### Sulfur-doped crystals that contain chlorine: calculated distance to the site's neighbours and change in volume per atom

This table collects calculated distance to the site's neighbours and change in volume per atom for 10 sulfur-doped crystals that contain chlorine, obtained with MACE-MPA-0 in MACE.

```
crystal	crystal structure	defect	mean distance to neighbours (Å)	change in volume (%)
Li4Br3Cl	Pm-3m	S-doped, cell of 32 atoms	2.42	3.4
Sr2NCl	R-3m	S-doped, cell of 28 atoms	2.87	3.0
Li3BrCl2	Immm	S-doped, cell of 30 atoms	2.43	1.6
KZn2BCl2O3	R32	S-doped, cell of 36 atoms	2.20	0.4
LaCl3	P6_3/m	S-doped, cell of 24 atoms	3.29	-0.1
Mg2PCl	P-6m2	S-doped, cell of 32 atoms	2.46	-0.3
LaClO	P4/nmm	S-doped, cell of 48 atoms	3.51	-0.3
Sn2SbCl	R-3m	S-doped, cell of 28 atoms	2.99	-1.6
K4Br3Cl	Pm-3m	S-doped, cell of 32 atoms	3.11	-1.8
Th2BrN2Cl	P2_1/m	S-doped, cell of 24 atoms	3.53	-2.2
```

Where the change in volume per atom is larger, the distance to the site's neighbours is usually smaller. Against this tendency, S-doped Sr2NCl combines a larger change in volume per atom than S-doped KZn2BCl2O3 (3.0 % against 0.4 %) with a distance to the site's neighbours that is larger (2.87 Å against 2.20 Å).